Computed minimum direct gaps for a set of crystals that contain sulfur

With PySCF, the minimum direct gaps were computed at the PBEsol level for 12 crystals that contain sulfur, which are collected in the following table. These calculations were performed on structures that had already been relaxed at the PBE level. No calculation is required for the mean atomic mass, which is fixed by the formula.

```
crystal	structure	mean atomic mass (u)	minimum direct gap (eV)
Pb4Te2SeS	Pmm2	149.38	0.3
Pb5Se4S	Immm	138.39	0.3
Pb2SeS	R-3m	131.36	0.2
PbS	rock salt	119.63	0.4
La2Se2S	P-6m2	93.56	1.3
TlReS4	I4_1/amd	86.47	1.1
Cd2SeS	P3m1	83.96	0.5
HfS2	I-42d	80.87	2.4
Ca2CdHgS4	P3m1	65.17	0.8
TaCu3S4	P-43m	62.48	2.3
CdZnS2	P-4m2	60.48	1.2
MgS	rock salt	28.18	3.4
```

At the upper end of the range of minimum direct gap lies MgS with 3.4 eV. At the lower end lies Pb2SeS with 0.2 eV. The minimum direct gap and the mean atomic mass largely run in opposite directions: the higher the mean atomic mass, the smaller the minimum direct gap in most cases. One deviation is found for La2Se2S and Ca2CdHgS4. The mean atomic mass is 93.56 u for La2Se2S and 65.17 u for Ca2CdHgS4, while the minimum direct gap is 1.3 eV and 0.8 eV, so the minimum direct gap of La2Se2S is larger despite its higher mean atomic mass. A mean minimum direct gap of 0.3 eV is obtained for the 4 crystals that contain lead, compared with 1.6 eV for the others.